**Crystals of space group P3m1 and their band gaps**

For 11 crystals of space group P3m1, we calculated the band gaps with G0W0@PBE, running VASP 6.6.1. Here is what came out. All geometries come from an earlier relaxation with LDA. The mean atomic mass is not a calculated result. It follows directly from the formula.

```
crystal    band gap (eV)  mean atomic mass (u)
In3AsP2            0.837                    80
MgZn2CdO4          1.482                    41
Cd3SeS2            1.495                    80
Zn2TeSe            1.507                    84
YGaN2              1.764                    47
Ga3AsP2            1.850                    58
Al3AsP2            2.018                    36
Sc2InN3            2.558                    41
Zn2SeS             2.825                    60
Sc3BN4             2.834                    25
GaAl3N4            5.016                    26
```

As a rough rule here, the higher the mean atomic mass, the smaller the band gap. Zn2SeS and MgZn2CdO4 go against this. The mean atomic mass of Zn2SeS is higher (60 u versus 41 u), but its band gap, 2.825 eV, is larger than the 1.482 eV of MgZn2CdO4. Here is the band gap along one group: Al3AsP2 2.018 eV, Ga3AsP2 1.850 eV, In3AsP2 0.837 eV. It decreases at every step. The band gap is largest for GaAl3N4 and smallest for In3AsP2, with values of 5.016 eV and 0.837 eV. If we take only the 4 crystals that contain nitrogen, their mean band gap is 3.043 eV, while the rest of the table averages 1.716 eV.